Calculations with PBEsol in GPAW gave the formation energies shown below for 8 crystals that contain carbon. The mean atomic mass is not a calculated result. It follows from the chemical formula.

| crystal | formation energy (eV/atom) | mean atomic mass (u) |
|---|---|---|
| Si8Ge7C (F-43m) | 0.1547 | 47 |
| Hf4TiC5 (Immm) | -0.9439 | 82 |
| Si3Ge2PbC2 (Cm) | 0.3382 | 58 |
| Hf2Si6GeC7 (P3m1) | -0.0419 | 43 |
| TaW3C2N2 (Cm) | -0.5866 | 98 |
| Si3Sn4C9 (P3m1) | 0.8450 | 42 |
| Zr5Hf3C2N6 (Pm) | -1.7154 | 69 |
| W2C (Pbcn) | -0.1009 | 127 |

Most crystals with a higher formation energy show a lower mean atomic mass. W2C departs from the tendency relative to Zr5Hf3C2N6: a higher formation energy (-0.1009 eV/atom against -1.7154 eV/atom) with a higher mean atomic mass (127 u against 69 u). Another deviation occurs between Si3Ge2PbC2 and Hf2Si6GeC7. The formation energy is higher for Si3Ge2PbC2 (0.3382 eV/atom) than for Hf2Si6GeC7 (-0.0419 eV/atom), whereas the mean atomic mass is higher for Si3Ge2PbC2 (58 u) than for Hf2Si6GeC7 (43 u). For the 4 crystals that contain silicon, the mean formation energy is 0.3240 eV/atom, compared with -0.8367 eV/atom for the others. The extremes of formation energy are 0.8450 eV/atom for Si3Sn4C9 and -1.7154 eV/atom for Zr5Hf3C2N6.